# Niobium-doped crystals compared by distance to the site's neighbours, maximum gap near the Fermi level, maximum atomic spin moment and change in volume per atom

The table below lists the distance to the site's neighbours, maximum gap near the Fermi level, maximum atomic spin moment and change in volume per atom of 12 niobium-doped crystals, as calculated with PBE in VASP.

| crystal | crystal structure | defect | mean distance to neighbours (Å) | max. gap near the Fermi level (eV) | max. spin moment of an atom (μB) | change in volume (%) |
|---|---|---|---|---|---|---|
| BaTiFe2O6 | R3 | Nb-doped, cell of 40 atoms | 2.0208 | 0.8 | 3.690 | 1.653 |
| HfO2 | P4_2/nmc | Nb-doped, −2% biaxial strain in the (001) plane, cell of 24 atoms | 1.9935 | 3.4 | 0.751 | −0.235 |
| ZrHf3O8 | Pmm2 | Nb-doped, cell of 24 atoms | 2.0067 | 3.3 | 0.740 | −0.170 |
| ZrO2 | P4_2/nmc | Nb-doped, cell of 24 atoms | 2.0077 | 3.3 | 0.726 | −0.767 |
| Si3Ge3N8 | C2 | Nb-doped, cell of 28 atoms | 2.0005 | 2.2 | 0.644 | 2.499 |
| Zr2TiSiO8 | I-4m2 | Nb-doped, cell of 36 atoms | 2.1873 | 3.0 | 0.601 | −0.707 |
| ZrTiO4 | P2_1 | Nb-doped, cell of 24 atoms | 2.0735 | 2.5 | 0.299 | 1.192 |
| HfTi3O8 | Cmmm | Nb-doped, cell of 24 atoms | 2.0029 | 2.0 | 0.199 | 1.750 |
| CaWO4 | I4_1/a | Nb-doped, cell of 24 atoms | 1.8738 | 3.8 | 0.142 | −0.426 |
| Li2HfMoO6 | R3 | Nb-doped, cell of 40 atoms | 2.0002 | 2.4 | 0.138 | 0.826 |
| Li2ZrTeO6 | R3 | Nb-doped, cell of 40 atoms | 1.9978 | 2.8 | 0.131 | 0.628 |
| ZnWO4 | P2/c | Nb-doped, cell of 24 atoms | 2.0281 | 2.9 | 0.085 | 0.349 |

Crystals with a larger maximum gap near the Fermi level tend, on the whole, to have a smaller change in volume per atom. One departure concerns Nb-doped HfO2 and Nb-doped Zr2TiSiO8. With a maximum gap near the Fermi level of 3.4 eV, Nb-doped HfO2 exceeds Nb-doped Zr2TiSiO8 (3.0 eV), while its change in volume per atom, at −0.235 %, is larger than that of Nb-doped Zr2TiSiO8, at −0.707 %. A similar exception is presented by Nb-doped Si3Ge3N8 and Nb-doped BaTiFe2O6. Of the two, Nb-doped Si3Ge3N8 has the larger maximum gap near the Fermi level (2.2 eV and 0.8 eV, respectively), while its change in volume per atom of 2.499 % is nonetheless larger than the value of 1.653 % obtained for Nb-doped BaTiFe2O6. Within this set, the largest change in volume per atom belongs to Nb-doped Si3Ge3N8 (2.499 %), while the smallest change in volume per atom is found for Nb-doped ZrO2 (−0.767 %).